Maximum atomic spin moment, distance to the site's neighbours and gap between filled and empty levels across a set of point defects in crystals that contain oxygen

Below, 12 point defects in crystals that contain oxygen are compared by their maximum atomic spin moment, distance to the site's neighbours and gap between filled and empty levels, each calculated with r2SCAN as implemented in the unnamed plane-wave code.

```
crystal    crystal structure                      defect  max. spin moment of an atom (μB)  mean distance to neighbours (Å)  gap between filled and empty levels (eV)
ZnAl2O4               spinel  Ag-doped, cell of 56 atoms                             0.390                           2.0934                                     0.000
Sr3V2O8                 R-3m  Rb-doped, cell of 52 atoms                             0.070                           2.7696                                     0.000
Y2ZnNiO6                 R-3  Al-doped, cell of 40 atoms                             0.374                           1.9093                                     0.000
LaYNb2O8                  C2                      25% Zr                             0.239                           2.0218                                     0.000
ScGaIn2O6                 R3  Pb-doped, cell of 40 atoms                             0.132                           2.2969                                     0.000
Ta2NiO6             P4_2/mnm                    12.5% Cr                             2.562                           2.0086                                     0.000
Ta2O5                   Pmmn                      25% Mn                             1.758                           1.9082                                     0.339
Ga4CdO7                 C2/c  Hg-doped, cell of 24 atoms                             0.483                           2.1893                                     0.479
ZrO2                  Pca2_1  Ag-doped, cell of 24 atoms                             0.432                           2.2437                                     0.578
HfO2                P4_2/nmc                    12.5% Fe                             3.333                           1.8548                                     0.643
Mg2BiAsO6               Cmcm                     4.17% P                             0.380                           2.1886                                     1.204
SiO2                P4_12_12                     6.25% C                             1.048                           1.8123                                     3.094
```

In this set the maximum atomic spin moment and the distance to the site's neighbours pull in opposite directions: where the maximum atomic spin moment is larger, the distance to the site's neighbours is mostly smaller. Hg-doped Ga4CdO7 does not fit this tendency: its maximum atomic spin moment is larger than that of Al-doped Y2ZnNiO6 (0.483 μB against 0.374 μB), yet its distance to the site's neighbours is larger (2.1893 Å against 1.9093 Å).

The tendency fails for Ag-doped ZrO2 and LaYNb2O8 with 25% Zr too. Here Ag-doped ZrO2 is the one with the larger maximum atomic spin moment, 0.432 μB as opposed to 0.239 μB, while its distance to the site's neighbours is larger than that of LaYNb2O8 with 25% Zr (2.2437 Å and 2.0218 Å). The distance to the site's neighbours spans from 1.8123 Å for SiO2 with 6.25% C up to 2.7696 Å for Rb-doped Sr3V2O8.